**Crystals of space group P-4m2: calculated band gaps**

The following values of band gaps for 8 crystals of space group P-4m2 are calculated, not measured. The calculations used r2SCAN0 as implemented in VASP 6.6.1. These calculations start from structures that had already been relaxed with PBEsol. No calculation is needed for the mean atomic mass, which is determined by the formula.

```
crystal   band gap (eV)  mean atomic mass (u)
MgZnTe2             3.5                  86.2
ZnHgS2              2.5                  82.5
AlGa2As3            2.6                  65.2
YTaO4               5.0                  55.6
LuNbO4              4.1                  55.3
LaNbO4              3.9                  49.3
ScNbO4              4.4                  33.6
NbAlO4              4.8                  30.6
```

The band gap is largest for YTaO4, at 5.0 eV, and smallest for ZnHgS2, at 2.5 eV. The mean atomic mass and the band gap tend to move in opposite directions across the table. Compare YTaO4 and LaNbO4: the band gap is larger for YTaO4 (5.0 eV as opposed to 3.9 eV), yet the mean atomic mass of YTaO4 is higher, at 55.6 u against 49.3 u. Averaged over the 5 crystals that contain oxygen, the band gap is 4.4 eV, compared with 2.9 eV for the others.